### Distance to the site's neighbours and change in volume per atom of point defects in crystals that contain molybdenum

Below you will find 13 point defects in crystals that contain molybdenum with their distance to the site's neighbours and change in volume per atom, all of them computed with SevenNet-l3i5 in SevenNet.

```json
[
  {"crystal": "Ta2NbMo4", "crystal structure": "Fmm2", "defect": "25% W", "mean distance to neighbours (Å)": 2.97, "change in volume (%)": 0.0},
  {"crystal": "NbAl10Mo", "crystal structure": "R-3", "defect": "Ta-doped, cell of 48 atoms", "mean distance to neighbours (Å)": 2.82, "change in volume (%)": 0.5},
  {"crystal": "W4Mo", "crystal structure": "Fmmm", "defect": "Hf-doped, cell of 35 atoms", "mean distance to neighbours (Å)": 2.82, "change in volume (%)": 0.4},
  {"crystal": "W3Mo2", "crystal structure": "I4/mmm", "defect": "Ta-doped, cell of 25 atoms", "mean distance to neighbours (Å)": 2.77, "change in volume (%)": 0.4},
  {"crystal": "W3MoSi8", "crystal structure": "P2/m", "defect": "6.25% In", "mean distance to neighbours (Å)": 2.72, "change in volume (%)": 2.8},
  {"crystal": "MoSi2", "crystal structure": "I4/mmm", "defect": "Ta-doped, cell of 27 atoms", "mean distance to neighbours (Å)": 2.66, "change in volume (%)": 1.2},
  {"crystal": "Nb3CrMoN5", "crystal structure": "P3m1", "defect": "20% S", "mean distance to neighbours (Å)": 2.45, "change in volume (%)": 6.4},
  {"crystal": "MoSn3O8", "crystal structure": "Cmmm", "defect": "6.25% P", "mean distance to neighbours (Å)": 2.39, "change in volume (%)": 4.4},
  {"crystal": "TaMo3N4", "crystal structure": "P-3m1", "defect": "In-doped, cell of 32 atoms", "mean distance to neighbours (Å)": 2.34, "change in volume (%)": 1.3},
  {"crystal": "HfMoN2", "crystal structure": "P-6m2", "defect": "W-doped, cell of 36 atoms", "mean distance to neighbours (Å)": 2.24, "change in volume (%)": -0.8},
  {"crystal": "Na2TiMoO6", "crystal structure": "R3", "defect": "Bi-doped, cell of 40 atoms", "mean distance to neighbours (Å)": 2.23, "change in volume (%)": 4.1},
  {"crystal": "MoC", "crystal structure": "WC type", "defect": "5.56% Mn", "mean distance to neighbours (Å)": 2.16, "change in volume (%)": -0.8},
  {"crystal": "WMoO6", "crystal structure": "P4mm", "defect": "Nb-doped, cell of 32 atoms", "mean distance to neighbours (Å)": 1.97, "change in volume (%)": 1.3}
]
```

I don't see a clear connection between the change in volume per atom and the distance to the site's neighbours in these results.